## A table of effective hole mass and band gap for crystals of three elements

We calculated the effective hole mass and band gap of 12 crystals of three elements with HLE16 in VASP, and the results are listed below. The structures used here come from an earlier relaxation with HSE06. The mean atomic mass is not a result of the calculations. It follows directly from the formula.

```
crystal      structure  mean atomic mass (u)  hole mass (mₑ)  band gap (eV)
Si3Sn3N8          Imm2                 39.46           0.849          1.899
BaPb3O4           I4mm                102.87           3.273          3.070
ZnHgSe2         Pna2_1                105.98           0.326          1.142
CdCu2I4          I-42m                106.73           1.066          2.756
TiNiGe    half-Heusler                 59.73           1.076          0.454
BePbN2           I-42d                 61.06           0.320          0.719
BeGeN2           I-42d                 27.41           0.605          4.124
Ag2SiSe3        Cmc2_1                 80.12           1.054          1.472
B4AsP3           I-42m                 26.39           0.282          1.801
CdAg2I4          I-42m                119.39           1.349          3.290
B4SbP3           I-42m                 32.24           0.290          1.477
Ge3Sn3N8          Imm2                 49.01           0.926          0.805
```

As a rule of thumb, the effective hole mass tends to be larger where the mean atomic mass is higher. There are exceptions. ZnHgSe2 goes against this: its mean atomic mass is higher than that of TiNiGe (105.98 u against 59.73 u), yet its effective hole mass is smaller (0.326 mₑ against 1.076 mₑ). The effective hole mass ranges from 0.282 mₑ for B4AsP3 up to 3.273 mₑ for BaPb3O4.